For 8 crystals of the CsCl type, the formation energy, density and lattice parameter a were calculated with vdW-DF-cx in VASP 6.6.1. The results are given below.

| crystal | formation energy (eV/atom) | density (g/cm³) | a (Å) |
|---|---|---|---|
| FePd | 0.1121 | 9.93 | 3.0046 |
| FePt | −0.0113 | 15.14 | 3.0195 |
| TiRu | −0.7434 | 8.72 | 3.0498 |
| TiMo | −0.0458 | 7.79 | 3.1294 |
| TaRu | −0.2497 | 15.05 | 3.1451 |
| NbMo | −0.1103 | 9.52 | 3.2061 |
| SiSn | 0.3595 | 5.85 | 3.4670 |
| SnSb | 0.0453 | 7.47 | 3.7668 |

The lattice parameter a mostly decreases as the density increases, with some exceptions. TaRu is an exception to this: its density is higher than that of TiRu (15.05 g/cm³ against 8.72 g/cm³), yet its lattice parameter a is larger (3.1451 Å against 3.0498 Å).